### Volume per atom, shear modulus, bulk modulus and density for a set of crystals that contain aluminium

This table holds 13 crystals that contain aluminium. Each row gives the volume per atom, shear modulus, bulk modulus and density, calculated with GFN1-xTB in tblite.

<table>
<tr><th>crystal</th><th>structure</th><th>volume per atom (Å³)</th><th>shear modulus (GPa)</th><th>bulk modulus (GPa)</th><th>density (g/cm³)</th></tr>
<tr><td>AlGa7Sb2As6</td><td>Pm</td><td>24.9</td><td>26.8</td><td>57.39</td><td>5.035</td></tr>
<tr><td>AlGa5As6</td><td>P31m</td><td>23.6</td><td>28.5</td><td>51.12</td><td>4.835</td></tr>
<tr><td>AlGaInAs3</td><td>Fdd2</td><td>23.5</td><td>20.6</td><td>57.15</td><td>5.136</td></tr>
<tr><td>Al5In3P8</td><td>Cm</td><td>23.2</td><td>31.0</td><td>68.61</td><td>3.256</td></tr>
<tr><td>AlGaInP3</td><td>Pc</td><td>23.1</td><td>32.9</td><td>71.06</td><td>3.649</td></tr>
<tr><td>AlGaInP3</td><td>Pm</td><td>23.1</td><td>33.1</td><td>71.34</td><td>3.649</td></tr>
<tr><td>AlGa2InAsP3</td><td>Pm</td><td>23.0</td><td>31.8</td><td>68.61</td><td>4.048</td></tr>
<tr><td>Al2GaInP4</td><td>R3m</td><td>22.7</td><td>33.1</td><td>70.20</td><td>3.309</td></tr>
<tr><td>Al5GaAs5P</td><td>Pm</td><td>21.9</td><td>30.1</td><td>66.03</td><td>3.853</td></tr>
<tr><td>Al7GaAs4P4</td><td>Pmm2</td><td>21.6</td><td>33.6</td><td>68.48</td><td>3.275</td></tr>
<tr><td>Al5As4P</td><td>Imm2</td><td>21.6</td><td>30.0</td><td>67.60</td><td>3.583</td></tr>
<tr><td>Al2AsP</td><td>C2</td><td>21.5</td><td>33.2</td><td>69.16</td><td>3.092</td></tr>
<tr><td>Al4As2PN</td><td>P-42m</td><td>18.9</td><td>29.1</td><td>72.56</td><td>3.329</td></tr>
</table>

The density and the shear modulus tend to move in opposite directions. A higher density usually goes with a lower shear modulus. Al4As2PN has a density of 3.329 g/cm³ and a shear modulus of 29.1 GPa. AlGa2InAsP3 has a higher density, 4.048 g/cm³. Its shear modulus, 31.8 GPa, is nonetheless higher. This pair goes against the trend. The density of AlGaInAs3 is 5.136 g/cm³. This is the highest value here. The lowest value belongs to Al2AsP, at 3.092 g/cm³.